# Calculated mean nearest-neighbour distances of crystals that contain nickel

With PET-MAD-S 1.6 in UPET 0.3.1, the mean nearest-neighbour distances were calculated for 13 crystals that contain nickel. The table collects the results. Unlike the other columns, the mean atomic mass was not calculated but taken from the formula.

| crystal | structure | mean atomic mass (u) | mean nearest-neighbour distance (Å) |
|---|---|---|---|
| Zr2Ni | I4/mcm | 80 | 2.718 |
| NiCu8Sb3 | I-4m2 | 78 | 2.696 |
| NbNi3 | I4/mmm | 67 | 2.552 |
| HfGaNi | P-62m | 102 | 2.549 |
| Ni2Mo | Immm | 71 | 2.531 |
| Al2NiCu | Imm2 | 44 | 2.490 |
| AlNi | R-3m | 43 | 2.473 |
| TiAl8Co4NiPt2 | Imm2 | 59 | 2.472 |
| NiCu | R-3m | 61 | 2.471 |
| CoNiIrSi6 | I4mm | 53 | 2.328 |
| Ni2SiGe | Pmc2_1 | 55 | 2.294 |
| CoNiSi4 | P4/nmm | 38 | 2.288 |
| Ni3S2 | R32 | 48 | 2.236 |

Of all entries, Zr2Ni has the largest mean nearest-neighbour distance (2.718 Å) and Ni3S2 the smallest (2.236 Å). As a tendency, mean atomic mass and mean nearest-neighbour distance rise together. Entries with a higher mean atomic mass generally show a larger mean nearest-neighbour distance.

For Ni2SiGe and AlNi the tendency is reversed: mean atomic mass 55 u against 43 u, mean nearest-neighbour distance 2.294 Å against 2.473 Å, so Ni2SiGe has the higher mean atomic mass but the smaller mean nearest-neighbour distance. NiCu and Al2NiCu form a further exception. The mean atomic mass of NiCu, 61 u, is higher than the 44 u of Al2NiCu, whereas the mean nearest-neighbour distance of NiCu, 2.471 Å, is smaller than the 2.490 Å of Al2NiCu.